The table below lists the elastic constant C11, density, elastic constant C33 and Young's modulus of 6 crystals that contain copper, calculated at the PET-OMat-S level with UPET.

| crystal | structure | C11 (GPa) | density (g/cm³) | C33 (GPa) | Young's modulus (GPa) |
|---|---|---|---|---|---|
| NiCu2Ir | P3m1 | 332.1 | 12.51 | 295.5 | 203.14 |
| Zr2FeCu3 | R-3m | 176.3 | 8.03 | 196.6 | 115.48 |
| NiCu2Ru | P4/mmm | 205.7 | 9.74 | 181.1 | 142.94 |
| Al3Ni4Cu | P4/mmm | 194.9 | 6.68 | 163.8 | 120.07 |
| Cu6TeS5 | P3m1 | 84.7 | 4.95 | 125.4 | 34.48 |
| Cu5AuSn6 | P-3m1 | 104.2 | 8.44 | 111.5 | 74.45 |

Of all entries, NiCu2Ir shows the highest density, 12.51 g/cm³, and Cu6TeS5 the lowest, 4.95 g/cm³. The Young's modulus and the density tend to increase together, so that crystals whose Young's modulus is higher mostly show a higher density.

This trend does not hold for every pair, however. Of Al3Ni4Cu and Cu5AuSn6, Al3Ni4Cu has the higher Young's modulus (120.07 GPa against 74.45 GPa), yet its density (6.68 g/cm³) is lower than that of Cu5AuSn6 (8.44 g/cm³). For the 3 crystals that contain nickel, the mean density amounts to 9.64 g/cm³, whereas the other crystals have a mean of 7.14 g/cm³.